### Crystals of two elements: minimum direct gaps

Listed here are 8 crystals of two elements with their minimum direct gaps. The values come from calculations with PBE0+D3(BJ)-ATM, run in the unnamed code. Relaxed structures served as input, obtained beforehand with PBEsol. Mean atomic masses in the table come directly from the formulas, not from the calculations.

```
crystal    structure  mean atomic mass (u)  minimum direct gap (eV)
HfO2        I4_1/amd                    70                    7.192
SnO2        I4_1/amd                    50                    4.430
ZrO2        I4_1/amd                    41                    6.569
TiO2        I4_1/amd                    27                    4.740
SiC         wurtzite                    20                    5.794
SiC              R3m                    20                    4.852
SiC           P6_3mc                    20                    5.131
SiC      zinc blende                    20                    6.461
```

The mean atomic mass gives little guide to the minimum direct gap here. HfO2 shows the largest minimum direct gap in the table (7.192 eV), while SnO2 shows the smallest (4.430 eV). With each step down the group, the minimum direct gap increases: TiO2 4.740 eV, ZrO2 6.569 eV, HfO2 7.192 eV.